## Computed densities of crystals that contain indium

The densities in the following table were computed in CP2K 2026.2 with LDA, for 12 crystals that contain indium. I added the mean atomic mass for comparison. It comes from the formula, not from the calculations.

```json
[
  {"crystal": "InCuI4 (P2/m)", "density (g/cm³)": 6.045, "mean atomic mass (u)": 114},
  {"crystal": "InMo (CsCl type)", "density (g/cm³)": 10.183, "mean atomic mass (u)": 105},
  {"crystal": "GaInTeSe2 (R3m)", "density (g/cm³)": 6.516, "mean atomic mass (u)": 94},
  {"crystal": "In3Ag5O4 (C2/m)", "density (g/cm³)": 7.337, "mean atomic mass (u)": 79},
  {"crystal": "InB6Sb5P2 (R3m)", "density (g/cm³)": 5.724, "mean atomic mass (u)": 61},
  {"crystal": "GaIn2N3 (P3m1)", "density (g/cm³)": 6.790, "mean atomic mass (u)": 57},
  {"crystal": "Ga2InCuO4 (P-6m2)", "density (g/cm³)": 6.837, "mean atomic mass (u)": 48},
  {"crystal": "VInN2Cl2 (Cm)", "density (g/cm³)": 4.123, "mean atomic mass (u)": 44},
  {"crystal": "Sc3InN4 (I4/mmm)", "density (g/cm³)": 5.628, "mean atomic mass (u)": 38},
  {"crystal": "AlInO3 (R3m)", "density (g/cm³)": 5.505, "mean atomic mass (u)": 38},
  {"crystal": "Al2InCuO4 (P-6m2)", "density (g/cm³)": 5.844, "mean atomic mass (u)": 37},
  {"crystal": "Al2InBN4 (P-42m)", "density (g/cm³)": 4.888, "mean atomic mass (u)": 29}
]
```

As a rule, a higher density goes with a higher mean atomic mass in this table, with some exceptions. Compare In3Ag5O4 and InCuI4: the density is higher for In3Ag5O4 (7.337 g/cm³, against 6.045 g/cm³), but the mean atomic mass is lower (79 u, against 114 u). The volume per atom explains why InCuI4 comes out less dense than In3Ag5O4 despite its heavier atoms. Each atom in InCuI4 has 31.40 Å³, while in In3Ag5O4 it has 17.88 Å³. The 4 crystals that contain nitrogen have a mean density of 5.357 g/cm³, the others one of 6.749 g/cm³.